### Calculated elastic constant C33, effective electron mass and shear modulus for crystals of four elements

This report covers 9 crystals of four elements. Their elastic constant C33, effective electron mass and shear modulus were obtained from PBEsol calculations carried out with VASP.

```
crystal      structure  C33 (GPa)  electron mass (mₑ)  shear modulus (GPa)
K3NaSe2O6          P-3         52               1.365                   14
La2MgSiO6          R-3        353               0.956                   59
Al2GaBN4         I-42m        347               0.385                  147
CsSr2AsI2        P-6m2         48               0.257                   13
KSr2AsCl2        P-6m2         54               0.252                   13
MgZn2BeS4          R3m        149               0.220                   30
Mg4CdSe3S2       I-4m2         61               0.193                   16
Al3CuAs2Se2      P-4m2        100               0.121                   33
MgZnCd3Te5         R3m         71               0.083                   15
```

A similar elastic constant C33 does not mean a similar shear modulus. La2MgSiO6 and Al2GaBN4 have 353 GPa and 347 GPa for the elastic constant C33, but 59 GPa and 147 GPa for the shear modulus. A higher shear modulus is usually found in the crystals with a higher elastic constant C33, although not in every case. Compare La2MgSiO6 with Al2GaBN4. Although La2MgSiO6 has a higher elastic constant C33 (353 GPa versus 347 GPa), its shear modulus is lower (59 GPa versus 147 GPa).